In this round I calculated volume per atom, transverse speed of sound, minimum optical phonon frequency and longitudinal speed of sound for 9 crystals of space group Pm using UPET with PET-OMat-S, and I list the values here.

| crystal | volume per atom (Å³) | transverse speed of sound (km/s) | min. optical phonon at Γ (cm⁻¹) | longitudinal speed of sound (km/s) |
|---|---|---|---|---|
| TaNi2PtSi4 | 14.34 | 2.3 | 82 | 5.096 |
| Ni4Pt3RuSi8 | 13.66 | 2.6 | 74 | 5.360 |
| Ge3PbTe2SeS | 27.54 | 1.6 | 38 | 2.928 |
| Zr2HfMoSi4 | 16.63 | 3.6 | 127 | 6.227 |
| Al4NiPtIr2 | 13.94 | 2.6 | 77 | 5.033 |
| Fe3Co2Ni6Pd | 11.45 | 2.9 | 102 | 5.537 |
| Si5PbN8 | 11.61 | 4.4 | 74 | 7.585 |
| Co3PtSi2Sn2 | 15.39 | 2.4 | 72 | 4.777 |
| ZnSn5Se5S | 29.48 | 1.3 | 29 | 2.457 |

I find the highest transverse speed of sound for Si5PbN8, at 4.4 km/s, and the lowest transverse speed of sound for ZnSn5Se5S, at 1.3 km/s. Broadly, a crystal with a higher longitudinal speed of sound also has a higher transverse speed of sound in these results.

The trend fails for TaNi2PtSi4 and Al4NiPtIr2. TaNi2PtSi4 leads in longitudinal speed of sound, 5.096 km/s to 5.033 km/s, and yet its transverse speed of sound of 2.3 km/s is lower than the 2.6 km/s of Al4NiPtIr2. For the 5 entries that contain silicon, I get a mean transverse speed of sound of 3.1 km/s. The other crystals give a mean of 2.1 km/s.